Calculated minimum direct gap, effective electron mass and lattice parameter a for crystals with the half-Heusler structure that contain phosphorus

Here are 8 crystals with the half-Heusler structure that contain phosphorus with their minimum direct gap, effective electron mass and lattice parameter a. These values come from r2SCAN calculations run in VASP.

```json
[
  {"crystal": "ScNiP", "minimum direct gap (eV)": 1.4, "electron mass (mₑ)": 1.09, "a (Å)": 5.656},
  {"crystal": "ScPdP", "minimum direct gap (eV)": 1.2, "electron mass (mₑ)": 0.98, "a (Å)": 5.978},
  {"crystal": "LuNiP", "minimum direct gap (eV)": 1.3, "electron mass (mₑ)": 0.63, "a (Å)": 5.833},
  {"crystal": "VFeP", "minimum direct gap (eV)": 1.3, "electron mass (mₑ)": 0.46, "a (Å)": 5.305},
  {"crystal": "TaRuP", "minimum direct gap (eV)": 1.9, "electron mass (mₑ)": 0.30, "a (Å)": 5.826},
  {"crystal": "NbFeP", "minimum direct gap (eV)": 1.5, "electron mass (mₑ)": 0.29, "a (Å)": 5.527},
  {"crystal": "NbRuP", "minimum direct gap (eV)": 1.8, "electron mass (mₑ)": 0.28, "a (Å)": 5.820},
  {"crystal": "NaSrP", "minimum direct gap (eV)": 2.2, "electron mass (mₑ)": 0.24, "a (Å)": 7.035}
]
```

Looking down the columns, crystals with a larger effective electron mass usually show a smaller minimum direct gap. ScNiP and LuNiP go against the trend. The effective electron mass is larger for ScNiP (1.09 mₑ versus 0.63 mₑ), but the minimum direct gap of ScNiP (1.4 eV) is larger than that of LuNiP (1.3 eV). The largest effective electron mass in the table belongs to ScNiP (1.09 mₑ). The smallest belongs to NaSrP (0.24 mₑ).